Crystals with the spinel structure that contain oxygen compared by density and lattice parameter a

The table below gives the density and lattice parameter a of 13 crystals with the spinel structure that contain oxygen, calculated with MACE-MPA-0 in MACE. The mean atomic mass in the table is not a calculated result. It follows directly from the chemical formula.

| crystal | mean atomic mass (u) | density (g/cm³) | a (Å) |
|---|---|---|---|
| MgAl2O4 | 20.32 | 3.48 | 8.1592 |
| V2AlO4 | 27.55 | 4.29 | 8.4214 |
| AlNi2O4 | 29.77 | 5.02 | 8.2014 |
| Cr2FeO4 | 31.98 | 4.76 | 8.5456 |
| MgGa2O4 | 32.54 | 5.03 | 8.4438 |
| Mg2SnO4 | 33.05 | 4.72 | 8.6660 |
| TiCu2O4 | 34.14 | 5.28 | 8.4390 |
| GeFe2O4 | 35.47 | 5.23 | 8.5753 |
| GeNi2O4 | 36.29 | 5.82 | 8.3404 |
| MgIn2O4 | 45.42 | 5.73 | 9.0346 |
| FeRh2O4 | 46.52 | 6.71 | 8.6391 |
| CoRh2O4 | 46.96 | 6.85 | 8.6074 |
| AlPt2O4 | 68.73 | 9.38 | 8.7986 |

As a rule, the crystals with a larger lattice parameter a also have a higher mean atomic mass, though the rule is not strict. A counterexample is Cr2FeO4, which has a larger lattice parameter a than GeNi2O4 (8.5456 Å against 8.3404 Å) and still a mean atomic mass that is lower (31.98 u against 36.29 u). If we sort the table by lattice parameter a, MgIn2O4 comes out on top with 9.0346 Å and MgAl2O4 at the bottom with 8.1592 Å. Here is a clean trend down a group: MgAl2O4 8.1592 Å, MgGa2O4 8.4438 Å, MgIn2O4 9.0346 Å. The lattice parameter a rises with each step.